Crystals that contain nitrogen: density, mean nearest-neighbour distance and formation energy

For 9 crystals that contain nitrogen we calculated the density, mean nearest-neighbour distance and formation energy with PET-MAD-S 1.6, using UPET, and the results are collected in the following table. Unlike the other columns, the mean atomic mass is not calculated here but taken from the formula.

| crystal | mean atomic mass (u) | density (g/cm³) | mean nearest-neighbour distance (Å) | formation energy (eV/atom) |
|---|---|---|---|---|
| HfNbN2 (Ama2) | 74.85 | 11.22 | 2.23 | −1.647 |
| Zr3N2 (R-3m) | 60.34 | 6.68 | 2.29 | −1.571 |
| TiTaNbN3 (C2/m) | 60.62 | 9.78 | 2.13 | −1.417 |
| Si3Ge3N8 (Imm2) | 29.59 | 5.45 | 1.85 | −0.580 |
| HfTaN2 (P-6m2) | 96.86 | 14.66 | 2.22 | −1.621 |
| BaSrBrN (R3m) | 79.72 | 4.92 | 2.84 | −1.561 |
| WN (wurtzite) | 98.92 | 13.87 | 1.97 | −0.160 |
| Zr3N2 (R-3c) | 60.34 | 6.92 | 2.26 | −1.671 |
| AlIn3N4 (P-43m) | 53.43 | 6.29 | 2.01 | −0.456 |

The mean nearest-neighbour distance and the formation energy mostly move in opposite directions here. BaSrBrN and HfNbN2 go against this. Although BaSrBrN has the larger mean nearest-neighbour distance of the two, 2.84 Å against 2.23 Å, its formation energy is higher, −1.561 eV/atom against −1.647 eV/atom. BaSrBrN has the largest mean nearest-neighbour distance here, 2.84 Å, while Si3Ge3N8 has the smallest mean nearest-neighbour distance, 1.85 Å.